## Films that contain selenium: ionisation energy, surface energy and electron affinity

The table lists 10 films that contain selenium with their ionisation energy, surface energy and electron affinity, calculated with AM05 in SIESTA 5.4.2.

| crystal | crystal structure | film | ionisation energy (eV) | surface energy (J/m²) | electron affinity (eV) |
|---|---|---|---|---|---|
| CdHgTeSe(11-20) | R3m | 6.7 Å | 5.16 | 0.25 | 3.92 |
| MgCd2HgSe4(010) | Cm | 4.3 Å | 5.86 | 0.26 | 3.70 |
| ZnCd2SeS2(11-20) | P3m1 | 4.1 Å | 5.84 | 0.34 | 3.34 |
| Cd2SeS(11-20) | P3m1 | 4.2 Å | 6.05 | 0.26 | 3.53 |
| Zn5TeSe2S2(100) | I-4m2 | 8.1 Å | 5.17 | 0.39 | 3.36 |
| NaBiSeS(11-20) | R3m | 4.1 Å | 4.63 | 0.30 | 2.48 |
| Na4SeS(101) | P4/mmm | 7.7 Å | 3.74 | 0.24 | 1.26 |
| MgZnSe2(11-20) | P3m1 | 4.1 Å | 6.28 | 0.34 | 3.11 |
| SrMgTeSe(11-20) | R3m | 4.3 Å | 4.58 | 0.40 | 2.15 |
| Cd3TeSeS(010) | Cm | 6.5 Å | 5.54 | 0.32 | 3.80 |

The surface energy does not follow the electron affinity in any clear way here. Averaged over the 3 crystals that contain zinc, the surface energy is 0.36 J/m². Over the remaining crystals it is 0.29 J/m².